Here we look at 10 point defects in crystals that contain iridium. Their outward shift of the neighbours and density of states near the Fermi level, given in the table, come from calculations with PBEsol carried out in GPAW.

| crystal | crystal structure | defect | mean outward shift of neighbours (Å) | DOS within 0.4 eV of the Fermi level (states/eV per atom) |
|---|---|---|---|---|
| CaIr2 | cubic Laves | Ir-on-Ca antisite, cell of 24 atoms | -0.086 | 0.950 |
| Al4CoIr | P4/mmm | Ir vacancy, cell of 23 atoms | -0.042 | 0.429 |
| AlIr3 | Cu3Au type | Al vacancy, cell of 31 atoms | -0.041 | 0.936 |
| CuIr | P4/mmm | Ir vacancy, cell of 31 atoms | -0.033 | 1.287 |
| Nb3Ir | Pm-3n | Nb vacancy, cell of 31 atoms | -0.030 | 0.800 |
| Cu7Ir | P4/mmm | Cu vacancy (site 3 of 4), cell of 31 atoms | -0.027 | 0.627 |
| BaIr2B2 | I4/mmm | Ba vacancy, cell of 24 atoms | -0.010 | 0.303 |
| Li2InIr | F-43m | In-on-Li antisite (next to 4 Ir and 4 Li), cell of 32 atoms | 0.022 | 0.335 |
| Al3Cu3Ir2 | P3m1 | Ir vacancy (next to 6 Al and 5 Cu), cell of 31 atoms | 0.026 | 0.366 |
| LiGa2Ir | Heusler | Ga-on-Li antisite, cell of 32 atoms | 0.072 | 0.406 |

Broadly speaking, the crystals with a larger outward shift of the neighbours are those with a lower density of states near the Fermi level, though the link is a tendency rather than a rule. The Ga-on-Li antisite in LiGa2Ir and the Ba vacancy in BaIr2B2 go against this tendency. The Ga-on-Li antisite in LiGa2Ir has the larger outward shift of the neighbours (0.072 Å against -0.010 Å), yet its density of states near the Fermi level is higher: 0.406 states/eV per atom against 0.303 states/eV per atom.